**The minimum direct gap, effective electron mass and effective hole mass of crystals that contain titanium**

What follows is a table of 14 crystals that contain titanium, each given with its minimum direct gap, effective electron mass and effective hole mass. None of these figures was measured: they come from calculations with PBE, carried out in SIESTA.

```
crystal                minimum direct gap (eV)  electron mass (mₑ)  hole mass (mₑ)
BaCaHfTiO6 (F-43m)                       2.418                 0.6             1.2
HfTiO4 (I-4m2)                           2.465                 0.8             2.6
BaCaTi2O6 (Amm2)                         2.578                 0.8             1.3
TiSiO4 (R-3m)                            3.206                 1.2             1.1
Hf2TiSiO8 (I-4m2)                        3.648                 1.7             4.1
TiCdSb2S6 (R3)                           0.933                 0.6             0.6
Mg2TiSnO6 (R3)                           2.919                 0.6             1.6
TiO2 (fluorite)                          1.803                 0.7             0.6
La3Ti2N3O4 (I-4m2)                       1.038                 0.5             0.6
TiPtSi (half-Heusler)                    1.738                 0.5             0.8
RbScTi2O6 (I-42m)                        1.882                 1.3             1.1
Sr2ZrTiO6 (Fm-3m)                        2.358                 0.6             1.2
Ba2Ti2SO5 (Pmm2)                         1.743                 0.6             1.0
Mg2TiSnO6 (P4/mmm)                       1.957                 0.3             1.4
```

Although their minimum direct gaps are almost equal (2.418 eV for BaCaHfTiO6, 2.465 eV for HfTiO4), the two differ markedly in effective hole mass, at 1.2 mₑ and 2.6 mₑ. Broadly speaking, minimum direct gap and effective hole mass increase together in this table. The trend fails for TiSiO4 against Mg2TiSnO6 (P4/mmm): TiSiO4 leads in minimum direct gap (3.206 eV against 1.957 eV), but its effective hole mass is smaller (1.1 mₑ against 1.4 mₑ). A mean effective hole mass of 2.6 mₑ is found for the 3 entries that contain hafnium, compared with 1.0 mₑ for the rest.